### Crystals of space group C2/c, calculated band gap on the k-point mesh and maximum atomic spin moment

Calculations with r2SCAN in VASP gave band gap on the k-point mesh and maximum atomic spin moment for 16 crystals of space group C2/c, as tabulated below. Structural relaxation was done separately, with PBE+U, before these runs. A gap below 0.1 eV counts as zero.

```
crystal      gap on the k-point mesh (eV)  max. spin moment of an atom (μB)
MnAg2Se2O8                            0.7                               4.6
VMnSb2O6                              0.3                               4.5
FeRuO2F2                              0.4                               4.2
FeCuMo2O8                             0.3                               4.1
Li2Nb2Mn2O9                           0.9                               3.7
Ca3FeGe2O8                            0.9                               3.6
LiCoCu2F7                             0.3                               2.9
CrAgMo2O8                             1.4                               2.8
CrAgAuO3                              0.0                               2.8
Ca3CoSi2O8                            1.6                               2.7
Ca3CoGe2O8                            1.7                               2.7
Li4VSbO6                              0.9                               1.8
Na5VO5                                2.5                               0.0
V2Se2O11                              2.1                               0.0
CaV2GeO8                              3.0                               0.0
NaV2InO6                              1.6                               0.0
```

Crystals with a larger band gap on the k-point mesh mostly have a smaller maximum atomic spin moment. An exception: MnAg2Se2O8 has a band gap on the k-point mesh of 0.7 eV against 0.0 eV for CrAgAuO3, so the larger value, but a maximum atomic spin moment of 4.6 μB against 2.8 μB, which is larger.